For 13 crystals of two elements, the density and volume per atom were calculated with PBE using VASP. The values are given below. The mean atomic mass in the table is not a result of the calculations but follows directly from the formula.

```
crystal   structure  mean atomic mass (u)  density (g/cm³)  volume per atom (Å³)
Hg3Bi2        P-3m1                203.95              9.9                  34.3
LaSn3    Cu3Au type                123.76              7.3                  28.0
CuSn4        I4/mmm                107.68              7.3                  24.5
Si4Ge          R-3m                 36.99              2.9                  21.0
PtGe2          Pnnm                113.45             10.3                  18.2
Ga2Pd        I4/mcm                 81.96              8.0                  16.9
NiGe2     CdI2 type                 67.98              7.3                  15.6
RhRu11         Pmm2                101.22             12.2                  13.8
Fe3Pt    Cu3Au type                 90.65             11.5                  13.0
V3Co          Pm-3n                 52.94              7.0                  12.6
MnCu5          P2/m                 62.11              8.4                  12.3
Co3Cu2         P3m1                 60.78              8.9                  11.3
SiC           P-3m1                 20.05              3.0                  10.9
```

Of all entries, Hg3Bi2 has the largest volume per atom, at 34.3 Å³, while SiC has the smallest volume per atom, at 10.9 Å³. Volume per atom and mean atomic mass follow each other loosely: the crystals with a larger volume per atom are mostly those with a higher mean atomic mass. Exceptions exist, such as Si4Ge compared with Fe3Pt. The volume per atom of Si4Ge (21.0 Å³) is larger than that of Fe3Pt (13.0 Å³), but its mean atomic mass (36.99 u) is lower than 90.65 u.